Below, the table shows the electron affinity and ionisation energy of 11 films that contain aluminium, as we calculate them with HSE06 in VASP. The crystal structures come from an earlier relaxation with r2SCAN.

| crystal | crystal structure | film | electron affinity (eV) | ionisation energy (eV) |
|---|---|---|---|---|
| Sc3AlN4(11-20) | R-3m | 7.8 Å | 2.6 | 3.9 |
| ScAlN2(11-20) | R3m | 11.5 Å | 1.9 | 4.7 |
| Al2Ga3Sb4As(100) | Imm2 | 8.6 Å | 3.9 | 5.1 |
| AlTlAsP(11-20) | P3m1 | 10.3 Å | 4.1 | 5.3 |
| AlGa2SbAs2(11-20) | P3m1 | 8.2 Å | 3.8 | 5.3 |
| Al2InSb3(100) | I-4m2 | 4.4 Å | 3.5 | 5.4 |
| AlGeP(11-20) | P3m1 | 7.8 Å | 4.4 | 5.5 |
| Al4Sb2AsP(010) | Cm | 8.3 Å | 3.9 | 5.5 |
| Al4GaSb5(100) | Imm2 | 4.4 Å | 3.5 | 5.6 |
| Al2PN(11-20) | P3m1 | 6.9 Å | 3.3 | 5.8 |
| AlGa3InP5(11-20) | R3m | 7.8 Å | 3.8 | 5.8 |

We find no clear connection between the electron affinity and the ionisation energy of these crystals. Averaged over the 3 crystals that contain nitrogen, the ionisation energy is 4.8 eV. For the remaining crystals, the mean is 5.4 eV.